## Calculated maximum atomic spin moment and density of states near the Fermi level of crystals of three elements

The table lists the maximum atomic spin moment and density of states near the Fermi level of 9 crystals of three elements, calculated with LDA in Quantum ESPRESSO. The structures used here were first relaxed with PBE+D3(BJ). The mean atomic mass is not a calculated result. It follows from the formula.

```
crystal          max. spin moment of an atom (μB)  mean atomic mass (u)  DOS within 0.2 eV of the Fermi level (states/eV per atom)
ZrVO4 (P-3m1)                               0.901                  34.4                                                        0.5
VMoS4 (P-6m2)                               0.001                  45.9                                                        0.5
TaVTe4 (P2/m)                               0.830                 123.7                                                        0.7
TaReS4 (P-6m2)                              0.001                  82.6                                                        0.7
TiReSe4 (P-6m2)                             0.003                  91.7                                                        0.8
TiPSe3 (R-3)                                0.006                  63.2                                                        0.8
VTeSe (P3m1)                                0.001                  85.8                                                        0.9
TiPTe3 (R-3)                                0.018                  92.3                                                        0.9
Fe4Te3S (I4mm)                              1.700                  79.8                                                        1.0
```

The 3 crystals that contain selenium have a mean maximum atomic spin moment of 0.003 μB, the others one of 0.575 μB. No clear relation between the maximum atomic spin moment and the density of states near the Fermi level is seen in this table.